# Calculated maximum atomic spin moment and maximum gap near the Fermi level of point defects in crystals that contain boron

For 9 point defects in crystals that contain boron, the maximum atomic spin moment and maximum gap near the Fermi level were calculated with LDA, using VASP. The results are collected in the following table. All structures used here had first been relaxed with r2SCAN.

| crystal | crystal structure | defect | max. spin moment of an atom (μB) | max. gap near the Fermi level (eV) |
|---|---|---|---|---|
| BAs | zinc blende | As vacancy, cell of 31 atoms | 0.082 | 0.8 |
| Al3BN4 | Cmc2_1 | Zn-doped, cell of 48 atoms | 0.106 | 3.5 |
| BPO4 | I-4 | P vacancy, cell of 29 atoms | 0.191 | 4.6 |
| Al2B3N5 | R3m | Pb-doped, cell of 40 atoms | 0.238 | 1.4 |
| InBO3 | R-3c | In vacancy, cell of 39 atoms | 0.246 | 2.9 |
| LuScB2O6 | R-3 | Lu vacancy, cell of 39 atoms | 0.255 | 4.1 |
| Mg3BN3 | P4/mmm | Mg vacancy (5-fold site), cell of 55 atoms | 0.269 | 0.8 |
| NaMgBO3 | C2/c | Pb-doped, cell of 36 atoms | 0.289 | 2.3 |
| CuBC4N4 | P-43m | Se-doped, cell of 40 atoms | 0.318 | 1.8 |

Across these crystals, the maximum gap near the Fermi level did not follow the maximum atomic spin moment in any recognisable way. The values of the maximum atomic spin moment spanned the range between the As vacancy in BAs, with 0.082 μB, and Se-doped CuBC4N4, with 0.318 μB.